## Table of band gap and static permittivity for crystals of space group P-43m

The table below lists the band gap and static permittivity of 16 crystals of space group P-43m, all of which I calculated with r2SCAN in the unnamed plane-wave code.

| crystal | band gap (eV) | static relative permittivity |
|---|---|---|
| Hf3SnO8 | 4.705 | 35.0 |
| Hf3GeO8 | 4.896 | 19.7 |
| ZrSn3C4 | 2.094 | 15.1 |
| Zn4TeS3 | 1.724 | 9.4 |
| Ga3AlN4 | 2.817 | 9.4 |
| Zn3BeSe4 | 2.478 | 9.1 |
| GaAl3N4 | 4.004 | 8.4 |
| MgBe3Te4 | 2.526 | 8.4 |
| CsK3Na4Se4 | 2.262 | 8.3 |
| Mg3ZnTe4 | 2.419 | 8.1 |
| Mg3BeTe4 | 2.945 | 7.8 |
| Mg3ZnSe4 | 2.805 | 7.4 |
| TaCu3Se4 | 1.783 | 6.8 |
| Na3CuI4 | 2.601 | 4.6 |
| Na3CuBr4 | 2.147 | 4.3 |
| CuBC4N4 | 3.455 | 3.3 |

- The band gap does not follow the static permittivity in any clear way here.
- The static permittivity ranges from 3.3 for CuBC4N4 to 35.0 for Hf3SnO8.
- Taking only the 4 crystals that contain copper, I get a mean static permittivity of 4.8. For the rest the mean is 12.2.